**Calculated effective electron mass and band gap for crystals that contain tin**

Below are 6 crystals that contain tin with their effective electron mass and band gap. All values were calculated with mTASK using VASP. Before the calculations, the structures were relaxed using r2SCAN.

```
crystal          electron mass (mₑ)  band gap (eV)
IrSnSe (P2_1/c)               1.774          0.597
Sn4S7O (R3m)                  0.495          2.060
CaMgSn2O6 (R3)                0.406          4.754
Si2GeSnO8 (Pm)                0.389          4.178
Sn2SO3 (R-3m)                 0.379          3.441
CdSnP2 (P-4m2)                0.102          0.972
```

IrSnSe has the largest effective electron mass (1.774 mₑ), while CdSnP2 has the smallest effective electron mass (0.102 mₑ). The band gap does not follow the effective electron mass in any clear way here.